The formation energy, minimum optical phonon frequency and maximum zone-centre phonon frequency without LO shift shown below were computed for 9 crystals of space group P4/nmm that contain oxygen using PBE in VASP.

| crystal | formation energy (eV/atom) | min. optical phonon at Γ (cm⁻¹) | max. phonon at Γ, no LO shift (cm⁻¹) |
|---|---|---|---|
| BaO | −2.4456 | 114.52 | 289.40 |
| LaAgSO | −2.0160 | 28.55 | 440.71 |
| LaSbSe2O | −1.7002 | −106.94 | 443.71 |
| LaCuSO | −2.0663 | 61.13 | 449.73 |
| LaBeSbO | −1.6784 | 32.38 | 461.68 |
| NaLaSO | −2.3165 | 40.72 | 464.36 |
| LiLaSO | −2.4945 | 74.83 | 499.40 |
| ZrSO | −2.4912 | 160.97 | 550.01 |
| NbPO5 | −2.5107 | 55.83 | 1125.59 |

At one end of the range stands ZrSO, with a minimum optical phonon frequency of 160.97 cm⁻¹, and at the other LaSbSe2O, with −106.94 cm⁻¹. A higher formation energy generally goes along with a lower minimum optical phonon frequency in this set. Among the departures from this tendency is BaO. Its formation energy of −2.4456 eV/atom exceeds the −2.5107 eV/atom of NbPO5, whereas its minimum optical phonon frequency (114.52 cm⁻¹) is higher than the 55.83 cm⁻¹ found for NbPO5. For the 6 entries that contain lanthanum, the mean minimum optical phonon frequency comes to 21.78 cm⁻¹. The other entries average 110.44 cm⁻¹. Although the formation energy of LaSbSe2O (−1.7002 eV/atom) is close to that of LaBeSbO (−1.6784 eV/atom), the minimum optical phonon frequency is quite different: −106.94 cm⁻¹ for LaSbSe2O against 32.38 cm⁻¹ for LaBeSbO.

In the table of phonon frequencies, negative values stand for imaginary frequencies. An imaginary frequency means that the structure is not stable in this form.